# Crystals of two elements and their mean nearest-neighbour distance, minimum direct gap and density

For 9 crystals of two elements we compute the mean nearest-neighbour distance, minimum direct gap and density with r2SCAN+D3(BJ), using GPAW, and collect the results in the table below. Unlike the other columns, the mean atomic mass requires no calculation, since the formula determines it.

```
crystal           mean nearest-neighbour distance (Å)  minimum direct gap (eV)  density (g/cm³)  mean atomic mass (u)
HgO (P3_121)                                    2.059                     1.61            11.16                 108.3
PbO (P4/nmm)                                    2.313                     2.71             9.28                 111.6
SnSe2 (P6_3mc)                                  2.711                     1.04             5.83                  92.2
ZrSe2 (P4_2/nmc)                                2.671                     0.84             5.83                  83.1
BaI2 (Pnma)                                     3.525                     3.76             5.10                 130.4
GeI4 (P-43m)                                    2.520                     1.30             4.21                 116.0
GaS (R-3m)                                      2.338                     2.07             3.90                  50.9
GeS2 (P3_121)                                   2.229                     2.32             3.35                  45.6
CaC2 (I4/mmm)                                   1.689                     2.67             2.26                  21.4
```

The minimum direct gap spans a range from 0.84 eV for ZrSe2 to 3.76 eV for BaI2. The data reveal no systematic link between the density and the minimum direct gap.